For 10 crystals of space group P2_1/m that contain oxygen, the density and formation energy were calculated in SevenNet at the SevenNet-l3i5+D3(BJ) level and are listed below.

```
crystal	density (g/cm³)	formation energy (eV/atom)
Y2O3	5.44	-3.571
ZrHfO4	8.20	-3.477
Mg2ZnO3	4.70	-2.350
Mg2Ga2O5	4.11	-2.278
Mg2CdO3	5.42	-2.197
MgSnO2	4.52	-1.848
MgZnCdO3	6.38	-1.712
ZnSnO2	6.12	-1.232
CdSnO2	6.56	-1.141
AgCNO	4.34	-0.264
```

At the top of the density range sits ZrHfO4 with 8.20 g/cm³. At the bottom is Mg2Ga2O5 with 4.11 g/cm³. Across these crystals, density shows no clear dependence on formation energy. The 5 crystals that contain magnesium have a mean density of 5.03 g/cm³. The others average 6.13 g/cm³.